We calculate effective electron mass and band gap for 9 crystals that contain bromine with PBEsol, using CP2K, and list them below. The calculations do not produce the mean atomic mass. The formula determines it.

| crystal | electron mass (mₑ) | band gap (eV) | mean atomic mass (u) |
|---|---|---|---|
| Cs2TeBr3Cl3 (Fmm2) | 0.478 | 2.03 | 82.16 |
| Ba2NaBrO6 (Fm-3m) | 0.454 | 0.74 | 47.35 |
| Cs2TeBr5Cl (I4mm) | 0.412 | 1.89 | 92.04 |
| Cs2BrCl (P4/mmm) | 0.311 | 4.52 | 95.29 |
| RbCdBr3 (P6_3/mmc) | 0.293 | 2.61 | 87.52 |
| RbCdBr3 (P6_3mc) | 0.293 | 2.61 | 87.52 |
| MnInBr3 (R3m) | 0.270 | 0.87 | 81.89 |
| K2CuBiBr6 (Fm-3m) | 0.264 | 0.41 | 83.01 |
| Mg4AsBr5 (P-62m) | 0.224 | 1.52 | 57.17 |

The band gap ranges from 0.41 eV for K2CuBiBr6 to 4.52 eV for Cs2BrCl. Sorting by mean atomic mass roughly sorts by band gap too: the higher the mean atomic mass, the larger the band gap, on the whole.

Compare K2CuBiBr6 with Mg4AsBr5: the mean atomic mass of K2CuBiBr6 is higher at 83.01 u (against 57.17 u), but its band gap of 0.41 eV is smaller than the 1.52 eV of Mg4AsBr5. Of the crystals listed, 3 contain chlorine. Their mean band gap is 2.81 eV, that of the others 1.46 eV.

Band gaps from PBEsol usually come out smaller than measured ones.